**Young's modulus, isotopically pure lattice thermal conductivity at 300 K and elastic constant C44 of crystals of space group I-4m2 that contain antimony**

In this exercise we look at 11 crystals of space group I-4m2 that contain antimony. Their Young's modulus, isotopically pure lattice thermal conductivity at 300 K and elastic constant C44 were calculated with PBEsol, using VASP, and are listed in the table.

```
crystal      Young's modulus (GPa)  lattice thermal conductivity at 300 K, single isotopes (W/(m K))  C44 (GPa)
AlIn2Sb3                      59.6                                                              9.79         30
AlGa2In2Sb5                   64.7                                                             10.92         32
In3SbP2                       68.0                                                             12.30         34
Ga2InSb2As                    69.4                                                              9.05         34
Al2InSb2As                    70.5                                                             10.49         34
Al2GaSb3                      74.8                                                             30.54         37
Al2InSbAs2                    79.5                                                             19.96         40
Al2InSbP2                     89.0                                                             24.03         45
Ga3SbAs2                      91.5                                                             20.46         46
Ga3SbP2                      106.5                                                             21.39         51
GaB2SbAs2                    174.7                                                             60.24         85
```

In most cases, a crystal with a higher isotopically pure lattice thermal conductivity at 300 K also has a higher elastic constant C44. Al2GaSb3 goes against this tendency. Its isotopically pure lattice thermal conductivity at 300 K is higher than that of Ga3SbAs2 (30.54 W/(m K) against 20.46 W/(m K)), yet its elastic constant C44, 37 GPa, is lower than the 46 GPa of Ga3SbAs2. For the isotopically pure lattice thermal conductivity at 300 K, the extremes are GaB2SbAs2 at 60.24 W/(m K) and Ga2InSb2As at 9.05 W/(m K). For the 7 crystals that contain indium, the isotopically pure lattice thermal conductivity at 300 K averages 13.79 W/(m K). The other crystals average 33.16 W/(m K).

Some of the crystals here exist only on paper, and calculations such as these do not reveal which of them can be made.